Using GPAW and PBEsol, we obtained the band gap, effective electron mass and density of 18 crystals of space group Cm that contain selenium, listed in the table that follows. The band gaps reported here come from PBEsol, which usually places them lower than measurements do. The calculations do not establish that every crystal in this set can be made. Some exist only on paper.

| crystal | band gap (eV) | electron mass (mₑ) | density (g/cm³) |
|---|---|---|---|
| CsK3Se2S4 | 1.06 | 0.60 | 3.161 |
| AlGaSeS2 | 1.05 | 0.57 | 4.020 |
| CsKSe3 | 0.63 | 0.48 | 4.143 |
| Sn3TeSe4S | 0.32 | 0.27 | 5.847 |
| Mg5Zn3TeSeS6 | 1.30 | 0.20 | 3.269 |
| Al2Ga2Se3S3 | 0.82 | 0.18 | 4.295 |
| MgZn2CdSeS3 | 1.64 | 0.16 | 4.154 |
| Zn8TeSeS6 | 0.88 | 0.15 | 4.651 |
| MgZn2CdSe2S2 | 1.56 | 0.14 | 4.426 |
| Mg2ZnCdSe4 | 1.38 | 0.12 | 4.402 |
| MgZn2CdSe3S | 1.30 | 0.12 | 4.677 |
| MgZn3Se4 | 1.45 | 0.11 | 4.777 |
| Mg2Cd6TeSe4S3 | 0.97 | 0.11 | 4.881 |
| Zn3Al3Sb2AsSe3 | 0.48 | 0.10 | 4.664 |
| Mg2Cd6Te3Se4S | 0.69 | 0.09 | 5.147 |
| BeCd4Te3Se2 | 0.64 | 0.08 | 5.768 |
| ZnCd4Se4S | 0.60 | 0.07 | 5.507 |
| ZnCd4Se5 | 0.56 | 0.06 | 5.643 |

- The effective electron mass and the density largely run against each other here: a larger effective electron mass usually comes with a lower density.
- The trend does not hold for Sn3TeSe4S and Zn3Al3Sb2AsSe3. Although the effective electron mass of Sn3TeSe4S is larger (0.27 mₑ versus 0.10 mₑ), its density (5.847 g/cm³) is higher than that of Zn3Al3Sb2AsSe3 (4.664 g/cm³).
- Looking at the density, the largest value belongs to Sn3TeSe4S (5.847 g/cm³) and the smallest to CsK3Se2S4 (3.161 g/cm³).